**Table of elastic constant C33 and transverse speed of sound for crystals of space group P-4m2**

12 crystals of space group P-4m2 with their elastic constant C33 and transverse speed of sound, calculated with PET-OMAD-S in UPET 0.3.1.

```
crystal     C33 (GPa)  transverse speed of sound (km/s)
KNaHgTe2         30.4                               1.1
CsKMgTe2         37.5                               1.4
CsKMgSe2         48.3                               1.7
NaAgHgTe2        54.7                               1.4
AlTlSb2          58.5                               1.8
Na2InAgP2        68.7                               2.0
GaIn3As2P2       86.5                               2.4
AlIn5P6          94.3                               2.7
GaAlAs2          97.8                               2.9
Al2AsP          108.2                               3.5
Al3InP4         110.6                               3.5
GaIn3As2N2      114.8                               2.2
```

Of all entries, GaIn3As2N2 has the highest elastic constant C33 and KNaHgTe2 the lowest elastic constant C33, with 114.8 GPa and 30.4 GPa. Where transverse speed of sound is higher, elastic constant C33 is mostly higher as well. GaAlAs2 and GaIn3As2N2 go against this. GaAlAs2 has the higher transverse speed of sound (2.9 km/s against 2.2 km/s) but a lower elastic constant C33 (97.8 GPa against 114.8 GPa). Mean elastic constant C33: 38.7 GPa for the 3 crystals that contain potassium, 88.2 GPa for the rest.